A survey of crystals that contain tellurium by calculated shear modulus, elastic constant C11, band gap and bulk modulus

Calculations with r2SCAN+D3(BJ) in GPAW supply the shear modulus, elastic constant C11, band gap and bulk modulus of the 18 crystals that contain tellurium gathered in the following table.

\begin{tabular}{lrrrrr}
\hline
crystal & structure & shear modulus (GPa) & C11 (GPa) & band gap (eV) & bulk modulus (GPa) \\
\hline
HgTe & rock salt & 20 & 92 & 0.0 & 56.94 \\
SnTe2 & R-3m & 12 & 68 & 0.0 & 30.32 \\
HgTe & zinc blende & 14 & 52 & 0.0 & 42.33 \\
HfTe2 & CdI2 type & 21 & 82 & 0.0 & 27.11 \\
ZrTe2 & CdI2 type & 21 & 76 & 0.0 & 27.62 \\
TiTe2 & CdI2 type & 23 & 86 & 0.0 & 33.54 \\
ZnHg2Te2S & P3m1 & 12 & 60 & 0.0 & 47.44 \\
HgCdTe2 & P3m1 & 13 & 61 & 0.3 & 42.23 \\
ZnCd2Te2S & P3m1 & 14 & 63 & 0.3 & 48.01 \\
GeBiTe3 & P-31m & 13 & 60 & 0.5 & 23.25 \\
GaIn3Te4 & P3m1 & 14 & 61 & 0.6 & 22.52 \\
Na2Ag2TeSe & P4mm & 17 & 73 & 0.7 & 39.83 \\
LaAlTe3 & P3m1 & 14 & 55 & 0.8 & 26.28 \\
SiBiTe3 & P-31m & 13 & 62 & 0.9 & 23.07 \\
LiInTe2 & I-42d & 12 & 37 & 2.0 & 28.19 \\
SrTe & rock salt & 23 & 89 & 2.1 & 36.80 \\
Rb2Te & antifluorite & 5 & 21 & 2.3 & 13.32 \\
Li2Te & antifluorite & 20 & 51 & 2.9 & 28.40 \\
\hline
\end{tabular}

In general, a higher shear modulus goes together with a higher elastic constant C11, though not in every case. An exception appears with Li2Te and SnTe2. Although Li2Te has the higher shear modulus (20 GPa against 12 GPa), its elastic constant C11 of 51 GPa is lower than the 68 GPa of SnTe2. Going down the group in the series TiTe2 86 GPa, ZrTe2 76 GPa, HfTe2 82 GPa, the elastic constant C11 rises at some steps and falls at others.